Net spin moment per atom and Young's modulus of crystals of space group Immm that contain oxygen

The table lists the net spin moment per atom and Young's modulus of 9 crystals of space group Immm that contain oxygen. All values were calculated with PBEsol in the unnamed code.

| crystal | net moment per atom (μB) | Young's modulus (GPa) |
|---|---|---|
| Li2FeO2 | 0.4 | 137.3 |
| Li2MnO2 | 0.6 | 143.0 |
| Sr2MnO3 | 0.5 | 162.2 |
| Sr3Fe2O5 | 0.5 | 163.9 |
| Lu2WMoO8 | 0.2 | 206.6 |
| Ir3WO8 | 0.1 | 237.4 |
| HfVSn2O8 | 0.1 | 241.8 |
| Mg2NiO3 | 0.0 | 277.1 |
| Mg2VO3 | 0.0 | 290.3 |

As a rule here, the net spin moment per atom is smaller in crystals whose Young's modulus is higher. Compare Sr2MnO3 with Li2FeO2. With 162.2 GPa against 137.3 GPa, Sr2MnO3 has the higher Young's modulus. Its net spin moment per atom, however, is larger, at 0.5 μB against 0.4 μB.